# Results for crystals of three elements: Poisson's ratio, bulk modulus and shear modulus

For 9 crystals of three elements, the Poisson's ratio, bulk modulus and shear modulus were calculated in UPET 0.3.1 with PET-OMat-S+D3(BJ), and the table collects the results.

| crystal | Poisson's ratio | bulk modulus (GPa) | shear modulus (GPa) |
|---|---|---|---|
| Sc2AlN3 (I4/mmm) | 0.1957 | 216.00 | 164.9 |
| ZrPtS4 (C2/m) | 0.2500 | 42.68 | 25.6 |
| YInN2 (I4_1/amd) | 0.2528 | 163.73 | 96.9 |
| Bi4Sb2Te9 (C2/m) | 0.3015 | 36.86 | 16.4 |
| InAlSb2 (R3m) | 0.3053 | 44.71 | 20.0 |
| Cs3LiGe4 (Pnma) | 0.3088 | 14.74 | 6.5 |
| NbAlO4 (I-4m2) | 0.3413 | 173.42 | 61.6 |
| Hf3Si3N8 (Imm2) | 0.3639 | 159.63 | 47.8 |
| CdHg5S6 (P31m) | 0.3748 | 56.03 | 15.3 |

The bulk modulus ranged from 14.74 GPa for Cs3LiGe4 to 216.00 GPa for Sc2AlN3. As a tendency, crystals with a higher shear modulus also showed a higher bulk modulus. ZrPtS4 and CdHg5S6 went against this. ZrPtS4 had the higher shear modulus, 25.6 GPa against 15.3 GPa, but its bulk modulus, 42.68 GPa, was lower than the 56.03 GPa of CdHg5S6.